We start from 7 crystals of four elements. For each of them the table gives the formation energy and volume per atom, calculated at the PBEsol level with VASP 6.6.1.

<table>
<tr><th>crystal</th><th>formation energy (eV/atom)</th><th>volume per atom (Å³)</th></tr>
<tr><td>Zr2HfNbO8 (I-42m)</td><td>-3.28</td><td>10.9</td></tr>
<tr><td>Sr2VNiO6 (P4/mmm)</td><td>-2.36</td><td>10.9</td></tr>
<tr><td>TiTaGe2O6 (P4/mmm)</td><td>-2.03</td><td>12.1</td></tr>
<tr><td>BaHf2PbS6 (P4/mmm)</td><td>-1.41</td><td>23.8</td></tr>
<tr><td>Hf3TeSe4S (Cm)</td><td>-1.28</td><td>25.2</td></tr>
<tr><td>La2AgSi2Pb (Imm2)</td><td>-0.49</td><td>24.4</td></tr>
<tr><td>ZnSnSbAs (P-4)</td><td>-0.06</td><td>28.0</td></tr>
</table>

- Averaged over the 3 crystals that contain oxygen, the volume per atom is 11.3 Å³. For the remaining crystals the average is 25.4 Å³.
- Crystals with a larger volume per atom mostly have a higher formation energy as well, although this is a tendency rather than a strict rule.
- Compare Hf3TeSe4S with La2AgSi2Pb. Although Hf3TeSe4S has the larger volume per atom of the two (25.2 Å³ against 24.4 Å³), its formation energy of -1.28 eV/atom is lower than the -0.49 eV/atom of La2AgSi2Pb.